The entries in the table are the mean nearest-neighbour distance and bulk modulus of 7 crystals that contain boron, computed with PET-OMat-S in UPET.

```
crystal,mean nearest-neighbour distance (Å),bulk modulus (GPa)
AlGa2BSb4 (R3m),2.538,52.7
Al2GaBSb2As2 (Cm),2.358,62.3
BSb (wurtzite),2.280,99.3
Hf2Nb4B2C3 (C2),2.213,202.1
AlGa2B3N6 (P31m),1.658,231.9
AlGaB2N4 (Pm),1.654,233.9
FeCoB2 (Pmma),1.965,274.4
```

If the crystals are compared in pairs, the one with the larger mean nearest-neighbour distance mostly has the lower bulk modulus. The trend does not hold for FeCoB2 and AlGa2B3N6. With 1.965 Å, FeCoB2 has the larger mean nearest-neighbour distance (against 1.658 Å for AlGa2B3N6), but its bulk modulus is higher: 274.4 GPa against 231.9 GPa.

Not all of these crystals are necessarily possible to make, and calculations like these do not settle the matter. Some of them exist only on paper.